We ran r2SCAN calculations in the unnamed plane-wave code for 9 gallium vacancies. The table shows the resulting defect formation energy, maximum shift of a host atom, outward shift of the neighbours and maximum gap near the Fermi level.

```
crystal     crystal structure                                      defect  defect formation energy (eV)  max. shift of a host atom (Å)  mean outward shift of neighbours (Å)  max. gap near the Fermi level (eV)
GaIn3N4                 P-43m                Ga vacancy, cell of 31 atoms                         7.504                            0.4                                   0.4                               0.254
ScGaN2                  P-4m2                Ga vacancy, cell of 31 atoms                         7.130                            0.4                                   0.4                               1.743
AlGa3P2N2                  Cm  Ga vacancy (next to 2 N), cell of 31 atoms                         3.643                            0.6                                   0.3                               0.648
Sc3GaN4                P4/mmm                Ga vacancy, cell of 31 atoms                         5.023                            0.2                                   0.2                               0.727
ZnGa2O4                spinel                Ga vacancy, cell of 27 atoms                         9.670                            0.2                                   0.2                               2.316
YGaO3                     R32                Ga vacancy, cell of 39 atoms                         8.378                            1.2                                   0.2                               3.106
Al2GaInO6                  R3                Ga vacancy, cell of 39 atoms                         9.702                            0.3                                   0.2                               3.032
Ga2In2Te5S                 Cm  Ga vacancy (site 2 of 2), cell of 29 atoms                         1.874                            1.0                                   0.0                               0.671
GaN               zinc blende                Ga vacancy, cell of 31 atoms                         6.098                            0.2                                   0.2                               1.198
```

As a rule, a higher defect formation energy comes with a larger maximum gap near the Fermi level. There may be exceptions. Not all crystals follow it. The Ga vacancy in GaIn3N4 has a higher defect formation energy than the Ga vacancy in Sc3GaN4, 7.504 eV versus 5.023 eV. Its maximum gap near the Fermi level, however, is smaller: 0.254 eV versus 0.727 eV. Group the crystals by whether they contain oxygen. The 3 that do have a mean maximum gap near the Fermi level of 2.818 eV. Those that do not have a mean of 0.874 eV. The maximum gap near the Fermi level is largest for the Ga vacancy in YGaO3 (3.106 eV) and smallest for the Ga vacancy in GaIn3N4 (0.254 eV).

We treat neutral defects only. The energies assume exchange of atoms with the pure elements.